This section reports calculated values of the mean nearest-neighbour distance and formation energy for 11 crystals of space group R3m. All calculations were carried out in VASP 6.6.1 at the PBE level.

\begin{tabular}{lrr}
\hline
crystal & mean nearest-neighbour distance (Å) & formation energy (eV/atom) \\
\hline
Cd3Hg2Te5 & 2.87 & -0.336 \\
TiVMoC2 & 2.09 & -0.522 \\
K2Ba3Ca3 & 4.10 & 0.134 \\
Al2Ga3Sb2As3 & 2.54 & -0.247 \\
CoNiRu2Si8 & 2.37 & -0.352 \\
Ge4Te3Se & 2.74 & -0.116 \\
VAu3Se3S & 2.40 & -0.275 \\
GeSn2C2 & 2.10 & 0.702 \\
Ge4TeS3 & 2.51 & -0.159 \\
Tl3AsS3 & 2.62 & -0.311 \\
Cd3PbTe2Se2 & 2.97 & -0.392 \\
\hline
\end{tabular}

No clear relation between formation energy and mean nearest-neighbour distance can be seen in this table. Of all crystals listed, K2Ba3Ca3 shows the largest mean nearest-neighbour distance (4.10 Å). At the other end of the range stands TiVMoC2, with 2.09 Å.